**Films with (0001) faces and their calculated surface energy and ionisation energy**

This entry collects the surface energy and ionisation energy of 6 films with (0001) faces. The values are results of PBE calculations performed with Quantum ESPRESSO 7.5.

| crystal | crystal structure | film | surface energy (J/m²) | ionisation energy (eV) |
|---|---|---|---|---|
| InCu3O2(0001) | R-3m | 13.1 Å | 0.059 | 4.4 |
| LaCl3(0001) | P6_3/m | 8.8 Å | 0.270 | 7.2 |
| Te(0001) | P3_121 | 11.9 Å | 0.285 | 5.3 |
| AlP(0001) | R-3m | 6.6 Å | 0.615 | 5.6 |
| ScInO3(0001) | R-3 | 9.7 Å | 1.056 | 6.2 |
| SiO2(0001) | P3_121 | 7.4 Å | 2.190 | 8.4 |

At the upper end of the range in ionisation energy stands SiO2(0001), with 8.4 eV. At the lower end stands InCu3O2(0001), with 4.4 eV. A tendency is apparent: the surface energy is mostly higher in those crystals where the ionisation energy is higher. The tendency does not hold for LaCl3(0001) and AlP(0001). With an ionisation energy of 7.2 eV, LaCl3(0001) lies above AlP(0001) at 5.6 eV, yet the surface energy of LaCl3(0001) is lower, with 0.270 J/m² against 0.615 J/m².